This table covers 13 crystals of space group I4/mmm that contain nitrogen. The columns give mean nearest-neighbour distance, elastic constant C13, Poisson's ratio and bulk modulus, calculated with r2SCAN using the unnamed plane-wave code.

| crystal | mean nearest-neighbour distance (Å) | C13 (GPa) | Poisson's ratio | bulk modulus (GPa) |
|---|---|---|---|---|
| Ti2VCN2 | 2.0781 | 129.5 | 0.2188 | 296.54 |
| Nb3CN2 | 2.1639 | 109.0 | 0.2583 | 290.04 |
| HfTi2N3 | 2.1000 | 120.8 | 0.2330 | 278.03 |
| HfTi2CN2 | 2.1215 | 126.8 | 0.2059 | 269.43 |
| Zr3HfN4 | 2.2711 | 117.8 | 0.2499 | 268.18 |
| Zr2HfN3 | 2.2489 | 119.3 | 0.2518 | 266.13 |
| Zr2HfCN2 | 2.2893 | 115.2 | 0.2125 | 257.68 |
| Zr3CN2 | 2.2983 | 115.0 | 0.2171 | 251.69 |
| Sc3In2N5 | 2.2491 | 129.1 | 0.2291 | 200.69 |
| YSc2InN4 | 2.3098 | 123.8 | 0.2300 | 190.86 |
| YSc2N3 | 2.2225 | 97.8 | 0.1924 | 189.89 |
| Lu3InN4 | 2.3463 | 106.2 | 0.2093 | 183.87 |
| Y3InN4 | 2.4062 | 103.7 | 0.2249 | 167.86 |

Sorting by the mean nearest-neighbour distance roughly sorts the crystals by the bulk modulus in reverse. Zr2HfCN2 and YSc2N3 go against the tendency. The mean nearest-neighbour distance is larger for Zr2HfCN2, at 2.2893 Å against 2.2225 Å. Its bulk modulus is still higher, at 257.68 GPa against 189.89 GPa.